Worked example: minimum direct gaps of crystals of three elements

We look at 10 crystals of three elements. The table gives their minimum direct gaps. The values were calculated in GPAW 26.7.0 with HSE06@PBE. Structure relaxation was done earlier, with r2SCAN. The mean atomic mass is not a calculated result. It follows from the formula.

| crystal | mean atomic mass (u) | minimum direct gap (eV) |
|---|---|---|
| Al2SbAs (P-4m2) | 62.66 | 1.31 |
| Al4SbAs3 (Cm) | 56.81 | 1.78 |
| Al2InAs3 (Imm2) | 65.59 | 1.79 |
| HfWO5 (I4mm) | 63.19 | 3.30 |
| SnSO3 (P2_1/m) | 39.75 | 3.93 |
| AlBiO3 (R3c) | 56.79 | 4.09 |
| K5Br2Cl3 (C2/m) | 46.16 | 5.78 |
| LaYO3 (R-3c) | 55.16 | 5.98 |
| LuPO4 (I4_1/amd) | 44.99 | 8.03 |
| NaMgF3 (Cmcm) | 20.86 | 9.18 |

As a rule, the minimum direct gap is smaller in the crystals whose mean atomic mass is higher. The rule is not strict. Compare LaYO3 and SnSO3. The mean atomic mass is higher for LaYO3, 55.16 u against 39.75 u. Still, the minimum direct gap of LaYO3 is larger, 5.98 eV against 3.93 eV. Take the 3 crystals that contain arsenic. Their minimum direct gap is 1.63 eV on average. The remaining crystals average 5.76 eV.